Volume per atom and density for a set of crystals of space group P4/mmm

What follows is a table of 13 crystals of space group P4/mmm with their volume per atom and density, each value calculated with PET-OMat-S in UPET 0.3.1.

| crystal | volume per atom (Å³) | density (g/cm³) |
|---|---|---|
| FeNi3Pt2 | 12.713 | 13.5 |
| Ba3ZrTi2O9 | 13.849 | 5.9 |
| NiCu2Pt | 12.562 | 12.6 |
| Al4NiCuW2 | 14.263 | 8.7 |
| Cu2Hg2N | 17.589 | 10.2 |
| SnPb3S4 | 26.542 | 6.8 |
| V2MnFe | 11.827 | 7.5 |
| MnFePd6 | 14.878 | 10.5 |
| TiB | 10.678 | 4.6 |
| LiAl | 15.439 | 1.8 |
| Zn5NiCu4 | 12.765 | 8.3 |
| KNaTa2S6 | 22.793 | 4.5 |
| CdPbO2 | 16.045 | 9.1 |

In this set of crystals, knowing the volume per atom tells you little about the density. Density is the mean atomic mass divided by the volume per atom. With the mass in u and the volume in Å³, multiplying by 1.6605 gives the density in g/cm³. For FeNi3Pt2 and Zn5NiCu4 the volume per atom is nearly the same, 12.713 Å³ against 12.765 Å³, whereas the density differs markedly, 13.5 g/cm³ against 8.3 g/cm³.